**Maximum gap near the Fermi level and maximum atomic spin moment of point defects in crystals that contain silicon**

The table below lists the maximum gap near the Fermi level and maximum atomic spin moment of 9 point defects in crystals that contain silicon, all calculated with LDA in GPAW 26.7.0. The geometries used here come from an earlier relaxation with r2SCAN.

<table>
<tr><th>crystal</th><th>crystal structure</th><th>defect</th><th>max. gap near the Fermi level (eV)</th><th>max. spin moment of an atom (μB)</th></tr>
<tr><td>Ge2SiN4</td><td>I-42d</td><td>In-doped, cell of 28 atoms</td><td>2.15</td><td>0.062</td></tr>
<tr><td>BaSi6N8O</td><td>Imm2</td><td>V-doped, cell of 32 atoms</td><td>1.73</td><td>0.868</td></tr>
<tr><td>K6Si2O7</td><td>P2_1/c</td><td>K vacancy (site 2 of 3), cell of 29 atoms</td><td>3.60</td><td>0.088</td></tr>
<tr><td>Mg2SiGeN4</td><td>I-4</td><td>Si vacancy, cell of 39 atoms</td><td>2.44</td><td>0.284</td></tr>
<tr><td>Hf2SiGeO8</td><td>I-4</td><td>La-doped, cell of 24 atoms</td><td>4.03</td><td>0.121</td></tr>
<tr><td>Si2SnN4</td><td>Cc</td><td>Sn vacancy, cell of 27 atoms</td><td>1.44</td><td>0.294</td></tr>
<tr><td>Si3Sn3N8</td><td>C2</td><td>Ga-doped, cell of 28 atoms</td><td>1.23</td><td>0.060</td></tr>
<tr><td>Si2GeSnO8</td><td>P1</td><td>Al-doped, cell of 24 atoms</td><td>2.95</td><td>0.185</td></tr>
<tr><td>Si3Ge3N8</td><td>C2</td><td>In-doped, cell of 28 atoms</td><td>2.34</td><td>0.174</td></tr>
</table>

Looking at the maximum atomic spin moment, the extremes are V-doped BaSi6N8O at 0.868 μB and Ga-doped Si3Sn3N8 at 0.060 μB. The maximum atomic spin moment does not follow the maximum gap near the Fermi level in any clear way in this set.